Computed values of band gaps for crystals that contain antimony

For 10 crystals that contain antimony, the band gaps given below were calculated with HISS, using the unnamed plane-wave code. The structures used here had been relaxed previously with a separate method, r2SCAN. The mean atomic mass given in the table derives from the formula alone.

```
crystal      structure  band gap (eV)  mean atomic mass (u)
Al4SbN3             Cm            0.0                    34
Al6SbAs3P2        P3m1            1.4                    48
Ti5AlSb2        I4/mcm            0.0                    64
Al6Sb5P           Pmm2            1.5                    67
Ga6SbAs3P2        P3m1            0.6                    69
BaSrCa2Sb2O       I4mm            1.5                    81
In2Ni3Sb        P6/mmm            0.0                    88
Ga6Sb5P           Pmm2            1.0                    88
GaSb         rock salt            0.0                    96
GaSb          wurtzite            0.9                    96
```

The mean band gap is 1.1 eV for the 4 crystals that contain phosphorus and 0.4 eV for the rest. In this table the mean atomic mass and the band gap show no clear relation.

Some of the crystals considered exist only on paper, and calculations of this type do not show whether all of them can be produced.